Calculated minimum direct gap and mean nearest-neighbour distance for films that contain oxygen

Below you find the minimum direct gap and mean nearest-neighbour distance for 12 films that contain oxygen. The numbers are calculated values. We used PBEsol in VASP.

<table>
<tr><th>crystal</th><th>crystal structure</th><th>film</th><th>minimum direct gap (eV)</th><th>mean nearest-neighbour distance (Å)</th></tr>
<tr><td>AlAgO2(11-20)</td><td>R-3m</td><td>7.2 Å</td><td>1.46</td><td>1.89</td></tr>
<tr><td>Li4WO4(101)</td><td>I4/m</td><td>5.8 Å</td><td>1.39</td><td>1.90</td></tr>
<tr><td>NaLiAl2O4(010)</td><td>C2/m</td><td>7.1 Å</td><td>3.14</td><td>1.91</td></tr>
<tr><td>Li2TaSbO6(11-20)</td><td>R-3</td><td>7.8 Å</td><td>2.10</td><td>1.92</td></tr>
<tr><td>Mg3Zn2HgO6(100)</td><td>C2</td><td>9.8 Å</td><td>1.40</td><td>1.95</td></tr>
<tr><td>Li2O(111)</td><td>antifluorite</td><td>13.2 Å</td><td>3.02</td><td>1.98</td></tr>
<tr><td>Hf2Sn3O10(001)</td><td>–</td><td>8 Å, Hf at the surface</td><td>1.68</td><td>1.99</td></tr>
<tr><td>MgHgO2(11-20)</td><td>P3m1</td><td>10.1 Å</td><td>0.65</td><td>1.99</td></tr>
<tr><td>ZrO2(100)</td><td>P4_2/nmc</td><td>7.2 Å</td><td>3.46</td><td>2.01</td></tr>
<tr><td>Y2O3(0001)</td><td>R-3c</td><td>12.5 Å</td><td>2.45</td><td>2.17</td></tr>
<tr><td>LaLuCO(11-20)</td><td>R3m</td><td>7.1 Å</td><td>0.73</td><td>2.23</td></tr>
<tr><td>Cs2O(11-20)</td><td>R-3m</td><td>18.6 Å</td><td>0.95</td><td>2.73</td></tr>
</table>

In this table, the mean nearest-neighbour distance and the minimum direct gap show no clear relation. Of all crystals here, Cs2O(11-20) has the largest mean nearest-neighbour distance: 2.73 Å. AlAgO2(11-20) has the smallest mean nearest-neighbour distance: 1.89 Å.